Listed below are 15 crystals of space group Pmm2 together with their shear modulus, Debye temperature and Poisson's ratio, as obtained from calculations with MACE-MPA-0+D3(BJ) in MACE 0.3.16. No calculation is involved in the mean atomic mass, which is fixed by the chemical formula.

| crystal | shear modulus (GPa) | elastic Debye temperature (K) | Poisson's ratio | mean atomic mass (u) |
|---|---|---|---|---|
| Hg8Te6SeS | 11.8 | 129 | 0.36 | 155 |
| Cd4Hg4Te6SeS | 12.2 | 141 | 0.36 | 133 |
| ZnCdHg2Te4 | 13.7 | 148 | 0.35 | 136 |
| Al2In2Bi3P | 14.1 | 160 | 0.37 | 118 |
| SrHgPBr | 15.6 | 180 | 0.28 | 100 |
| Al3In3Sb5As | 21.1 | 219 | 0.33 | 92 |
| AlGaIn2Sb3As | 21.4 | 215 | 0.32 | 96 |
| Al2In2Sb3P | 21.9 | 230 | 0.33 | 85 |
| Al2In2As3P | 27.9 | 284 | 0.33 | 67 |
| Zn2Cd2GeSnO8 | 48.5 | 397 | 0.34 | 48 |
| SrZr2PbO6 | 56.2 | 401 | 0.32 | 57 |
| Li2TaNbO6 | 57.6 | 483 | 0.29 | 38 |
| BaZr2PbO6 | 69.8 | 429 | 0.29 | 62 |
| TaNb3Sb4 | 74.6 | 340 | 0.31 | 118 |
| BaHf2PbO6 | 84.1 | 413 | 0.28 | 80 |

The data suggest an inverse link between Poisson's ratio and shear modulus, in the sense that a lower shear modulus is mostly found together with a higher Poisson's ratio. A counterexample is provided by Zn2Cd2GeSnO8 and SrHgPBr. The former has the higher Poisson's ratio, 0.34 as opposed to 0.28, but the higher shear modulus, 48.5 GPa as opposed to 15.6 GPa.